Mean nearest-neighbour distance, work function and density of states near the Fermi level in single layers

The table lists mean nearest-neighbour distance, work function and density of states near the Fermi level for 6 single layers. All values were calculated with PBE+D3(BJ) in VASP 6.6.1.

\begin{tabular}{lrrr}
\hline
crystal & mean nearest-neighbour distance (Å) & work function (eV) & DOS within 0.2 eV of the Fermi level (states/eV per atom) \\
\hline
HfTaTe4 & 2.82 & 4.41 & 0.526 \\
ZrTeSe & 2.76 & 4.92 & 0.265 \\
ZrHf2Te3Se3 & 2.74 & 4.87 & 0.184 \\
VPt3Se8 & 2.51 & 5.26 & 0.330 \\
ZrTaSnS6 & 2.50 & 5.54 & 0.243 \\
VSnSe3S & 2.47 & 5.43 & 0.468 \\
\hline
\end{tabular}

In this table, density of states near the Fermi level and work function show no clear relation.